Density and mean nearest-neighbour distance of crystals that contain carbon

Below are 10 crystals that contain carbon with their density and mean nearest-neighbour distance. We computed them with PET-OMAD-S+D3(BJ), using UPET 0.3.1. The column with mean atomic mass needs no calculation. The formula fixes it.

```json
[
  {"crystal": "HC2", "structure": "P2_1/c", "density (g/cm³)": 1.5, "mean atomic mass (u)": 8.3, "mean nearest-neighbour distance (Å)": 1.203},
  {"crystal": "Be2C", "structure": "antifluorite", "density (g/cm³)": 2.6, "mean atomic mass (u)": 10.0, "mean nearest-neighbour distance (Å)": 1.850},
  {"crystal": "SiC", "structure": "P3m1", "density (g/cm³)": 3.3, "mean atomic mass (u)": 20.0, "mean nearest-neighbour distance (Å)": 1.875},
  {"crystal": "SiC", "structure": "wurtzite", "density (g/cm³)": 3.3, "mean atomic mass (u)": 20.0, "mean nearest-neighbour distance (Å)": 1.873},
  {"crystal": "TiSi3C4", "structure": "R3m", "density (g/cm³)": 3.5, "mean atomic mass (u)": 22.5, "mean nearest-neighbour distance (Å)": 1.890},
  {"crystal": "Si5GeC6", "structure": "P3m1", "density (g/cm³)": 3.8, "mean atomic mass (u)": 23.8, "mean nearest-neighbour distance (Å)": 1.882},
  {"crystal": "Ge3C5", "structure": "Cm", "density (g/cm³)": 5.7, "mean atomic mass (u)": 34.7, "mean nearest-neighbour distance (Å)": 1.763},
  {"crystal": "Si5PbC6", "structure": "P3m1", "density (g/cm³)": 5.1, "mean atomic mass (u)": 35.0, "mean nearest-neighbour distance (Å)": 1.896},
  {"crystal": "GeC", "structure": "wurtzite", "density (g/cm³)": 6.0, "mean atomic mass (u)": 42.3, "mean nearest-neighbour distance (Å)": 1.962},
  {"crystal": "SnC", "structure": "wurtzite", "density (g/cm³)": 7.0, "mean atomic mass (u)": 65.4, "mean nearest-neighbour distance (Å)": 2.162}
]
```

Where the mean atomic mass is higher, the density is usually higher too. Si5PbC6 is an exception. Its mean atomic mass is higher than that of Ge3C5 (35.0 u against 34.7 u), but its density is lower (5.1 g/cm³ against 5.7 g/cm³). Si5PbC6 is less dense than Ge3C5 even with heavier atoms. Each atom takes up 11.28 Å³, against 10.12 Å³ in Ge3C5. Density is the mean atomic mass over the volume per atom, so the extra room decides it.